Computed density of states near the Fermi level, work function, surface energy and mean nearest-neighbour distance of selected films with (100) faces that contain silicon

This table collects calculated density of states near the Fermi level, work function, surface energy and mean nearest-neighbour distance for 18 films with (100) faces that contain silicon. All values come from PBEsol calculations carried out in the unnamed plane-wave code.

| crystal | crystal structure | film | DOS within 0.2 eV of the Fermi level (states/eV per atom) | work function (eV) | surface energy (J/m²) | mean nearest-neighbour distance (Å) |
|---|---|---|---|---|---|---|
| BaSi(100) | Cmcm | 7.4 Å | 0.849 | 3.04 | 0.89 | 2.8652 |
| Ni2SiGe(100) | P2_1 | 4.6 Å | 0.417 | 4.65 | 0.89 | 2.3281 |
| CoNiSi4(100) | C2/m | 18.5 Å | 0.195 | 4.95 | 1.50 | 2.2826 |
| TiIrSi2(100) | Pmn2_1 | 7.8 Å | 0.570 | 4.76 | 1.56 | 2.4283 |
| TiTaSi2Ge2(100) | C2 | 4.2 Å | 0.484 | 4.38 | 1.65 | 2.5357 |
| PtSi(100) | Pnma | 5.6 Å | 0.547 | 5.15 | 1.74 | 2.3691 |
| NiSi(100) | Pmmn | 13.3 Å | 0.311 | 4.85 | 1.77 | 2.3039 |
| TiSi(100) | Cmmm | 5.4 Å | 0.891 | 3.95 | 1.82 | 2.6350 |
| CaCo2Si2(100) | I4/mmm | 7.7 Å | 0.609 | 4.15 | 2.02 | 2.3648 |
| ThCo2Si2(100) | I4/mmm | 4.0 Å | 0.539 | 4.19 | 2.05 | 2.2723 |
| ZrTiSi2(100) | Pmn2_1 | 9.2 Å | 0.538 | 3.74 | 2.08 | 2.4943 |
| TiTaSi4(100) | Amm2 | 5.3 Å | 0.640 | 4.68 | 2.16 | 2.4850 |
| Hf2SiC(100) | Pmn2_1 | 8.0 Å | 0.530 | 4.05 | 2.30 | 2.2595 |
| Co2Si(100) | Pnma | 4.8 Å | 1.144 | 4.69 | 2.51 | 2.2713 |
| TaW2Si6(100) | C2/m | 15.8 Å | 0.432 | 4.34 | 2.59 | 2.5783 |
| ZrSi(100) | Pnma | 13.9 Å | 0.522 | 2.71 | 2.59 | 2.5665 |
| VReSi4(100) | C2/m | 11.5 Å | 0.537 | 4.49 | 2.68 | 2.5090 |
| Ru2Si(100) | Pnma | 5.2 Å | 1.058 | 4.48 | 2.73 | 2.4258 |

Close agreement in work function between TiIrSi2(100) and Co2Si(100) (4.76 eV against 4.69 eV) is not matched in surface energy, where the values are 1.56 J/m² and 2.51 J/m². The work function and the surface energy show no clear relation in this table. A mean surface energy of 1.39 J/m² is found for the 3 crystals that contain nickel, and one of 2.09 J/m² for the remainder.